Calculations with r2SCAN in VASP 6.6.1 give the effective hole mass, effective electron mass and band gap of 11 crystals of 5 elements, collected in the table below.

```
crystal	structure	hole mass (mₑ)	electron mass (mₑ)	band gap (eV)
Al2In4B2SbAs7	Amm2	0.1	0.07	0.471
Au2HgSnSe3S	Cm	0.5	0.33	0.498
ZnCd4HgSe5S	P1	0.2	0.09	0.887
Cs2SnPbBrCl5	I4mm	0.2	0.27	1.567
Cs2CdPbBrCl5	Pmmm	0.3	0.35	1.659
Mg2ZnCd2Se2S3	Cm	0.7	0.20	2.084
BaSrZrTiO6	Pmmm	1.4	0.66	2.735
Na3Al2AgB2S8	C2	1.2	0.33	3.141
ZrSi4Ge2SnO16	Cm	1.5	0.49	3.342
ScZn2Al2InO8	C2/m	1.5	0.33	3.348
BaWMoPbO8	I-4	2.9	2.01	3.851
```

BaWMoPbO8 tops the list for band gap with 3.851 eV, while Al2In4B2SbAs7 comes last with 0.471 eV. By and large, the larger the band gap, the larger the effective hole mass. Not every pair fits. With a band gap of 1.567 eV, Cs2SnPbBrCl5 is ahead of Au2HgSnSe3S at 0.498 eV, but its effective hole mass of 0.2 mₑ is smaller than the 0.5 mₑ of Au2HgSnSe3S. Among the 4 crystals that contain oxygen, the mean band gap is 3.319 eV. For all the others it is 1.472 eV.